The following table gathers 7 lead-doped crystals. For each of them, the distance to the site's neighbours, density of states near the Fermi level and substitution energy were obtained by calculation with PBEsol in the unnamed plane-wave code.

| crystal | crystal structure | defect | mean distance to neighbours (Å) | DOS within 0.4 eV of the Fermi level (states/eV per atom) | substitution energy (eV) |
|---|---|---|---|---|---|
| Zr2HfTiN4 | P2/m | Pb-doped, cell of 32 atoms | 2.4129 | 0.346 | 7.707 |
| FeCo2Si | Heusler | Pb-doped, cell of 32 atoms | 2.5622 | 1.047 | 3.609 |
| Al2GaCo3 | P4/mmm | Pb-doped, cell of 24 atoms | 2.5607 | 0.584 | 3.086 |
| NbSiAs | P4/nmm | Pb-doped, cell of 24 atoms | 2.9113 | 0.250 | 1.916 |
| Ca3Ga8 | Immm | Pb-doped, cell of 33 atoms | 2.6496 | 0.325 | 0.707 |
| CaAl2 | cubic Laves | Pb-doped, cell of 48 atoms | 2.9389 | 0.487 | 0.277 |
| Th2Sn3Bi3 | R-3m | Pb-doped, cell of 32 atoms | 3.4145 | 0.586 | 0.261 |

The distance to the site's neighbours tends to run against the substitution energy. Crystals whose substitution energy is higher mostly show a smaller distance to the site's neighbours, though not in every case. The tendency does not hold for Pb-doped FeCo2Si and Pb-doped Al2GaCo3. Here the crystal with the higher substitution energy, Pb-doped FeCo2Si (3.609 eV against 3.086 eV), has the larger distance to the site's neighbours: 2.5622 Å against 2.5607 Å. Of all the crystals in the table, Pb-doped Th2Sn3Bi3 has the largest distance to the site's neighbours, 3.4145 Å, and Pb-doped Zr2HfTiN4 the smallest, 2.4129 Å. Here the defects carry no charge, and atoms added or removed are exchanged with the pure elements.